**Table of elastic constant C44 and formation energy for crystals that contain mercury**

Listed here are 12 crystals that contain mercury with their elastic constant C44 and formation energy, as calculated with SevenNet-l3i5+D3(BJ) in SevenNet 0.13.0.

```
crystal      structure  C44 (GPa)  formation energy (eV/atom)
Mg2CdHg2S5       I-4m2       19.7                       -0.81
MgZn3HgS5          R3m       17.7                       -0.84
BaHgAsF         P4/nmm       16.8                       -1.78
MgHgS2            P3m1       13.5                       -0.83
ZnHgSeS            R3m       11.9                       -0.43
MgHgSe2         P6_3mc       10.8                       -0.67
Zn2Cd5HgSe8       P3m1       10.7                       -0.51
ZnHgTeSe           R3m       10.6                       -0.31
CdHgS2            P3m1       10.6                       -0.45
MgHgTeSe           R3m       10.4                       -0.52
HgCdSe2         P6_3mc        9.3                       -0.36
CdHgTeSe           R3m        8.5                       -0.27
```

Of the crystals listed, Mg2CdHg2S5 has the highest elastic constant C44, 19.7 GPa, and CdHgTeSe the lowest, 8.5 GPa. Where one crystal has a higher formation energy than another, its elastic constant C44 is usually lower. The elastic constant C44 of ZnHgSeS is higher than that of MgHgTeSe (11.9 GPa against 10.4 GPa), even though ZnHgSeS has the higher formation energy (-0.43 eV/atom against -0.52 eV/atom). I also find the tendency broken by Mg2CdHg2S5 and BaHgAsF. The formation energy of Mg2CdHg2S5 is higher, -0.81 eV/atom compared with -1.78 eV/atom for BaHgAsF, but its elastic constant C44 is higher, at 19.7 GPa against 16.8 GPa. Taking only the 7 crystals that contain selenium, I get a mean elastic constant C44 of 10.3 GPa. For the rest the mean is 15.7 GPa.

Some of these crystals exist only on paper, and calculations like these do not show whether all of them can be made.